Let's start with the table. It has 7 crystals of space group Immm, and the Poisson's ratio, Debye temperature and volume per atom for each come from calculations with PET-OMat-S in UPET.

```
crystal     Poisson's ratio  elastic Debye temperature (K)  volume per atom (Å³)
ScTiB4                 0.10                           1158                 9.269
Ti5CN4                 0.24                            878                 9.730
Co2Ni3Si10             0.35                            450                13.009
AgW3                   0.35                            278                16.475
Co2IrSi6               0.36                            408                13.821
Al3CoNiRh              0.36                            402                12.480
Co2PtSi6               0.37                            378                13.885
```

Now compare Debye temperature with Poisson's ratio: crystals with a higher Debye temperature mostly have a lower Poisson's ratio. Not every crystal fits, though. Co2IrSi6 has a Debye temperature of 408 K against 278 K for AgW3, but its Poisson's ratio, at 0.36, is higher than the 0.35 of AgW3. The Poisson's ratio spans from 0.10 for ScTiB4 up to 0.37 for Co2PtSi6. Take the 4 crystals that contain cobalt. Their mean Poisson's ratio is 0.36. For the remaining crystals it's 0.23.